## Crystals that contain sulfur: maximum atomic spin moment and density of states near the Fermi level

Using CP2K 2026.2 with PBE, we computed the maximum atomic spin moment and density of states near the Fermi level of 10 crystals that contain sulfur. The results are listed in the table. Before these calculations, all structures had been relaxed with PBE+D3(BJ). Unlike the other columns, the mean atomic mass did not come from the calculations, since it follows from the formula alone.

| crystal | max. spin moment of an atom (μB) | mean atomic mass (u) | DOS within 0.2 eV of the Fermi level (states/eV per atom) |
|---|---|---|---|
| VSnSe2S2 (P-3m1) | 1.5 | 65 | 0.3 |
| VMoSeS3 (P3m1) | 0.9 | 54 | 0.3 |
| VPtSe2S2 (P-3m1) | 1.5 | 78 | 0.3 |
| VWTeS3 (P3m1) | 0.9 | 76 | 0.4 |
| ReWTeS3 (P3m1) | 0.3 | 99 | 0.4 |
| ReMoTeS3 (P3m1) | 0.3 | 84 | 0.5 |
| ZrVS4 (P2/m) | 1.3 | 45 | 0.5 |
| VCrS4 (P2/m) | 2.4 | 39 | 0.6 |
| TaReSe3S (P3m1) | 0.0 | 106 | 0.8 |
| RuS2 (CdI2 type) | 0.4 | 55 | 1.1 |

The maximum atomic spin moment ranged from 0.0 μB for TaReSe3S to 2.4 μB for VCrS4. When the crystals were compared, those with a larger maximum atomic spin moment mostly had a lower mean atomic mass. The trend was broken by VPtSe2S2 and VMoSeS3: although the maximum atomic spin moment of VPtSe2S2 (1.5 μB) was larger than that of VMoSeS3 (0.9 μB), its mean atomic mass (78 u) was higher than that of VMoSeS3 (54 u). Splitting the table into the 6 crystals that contain vanadium and the rest gave a mean maximum atomic spin moment of 1.4 μB for the first group and 0.2 μB for the second.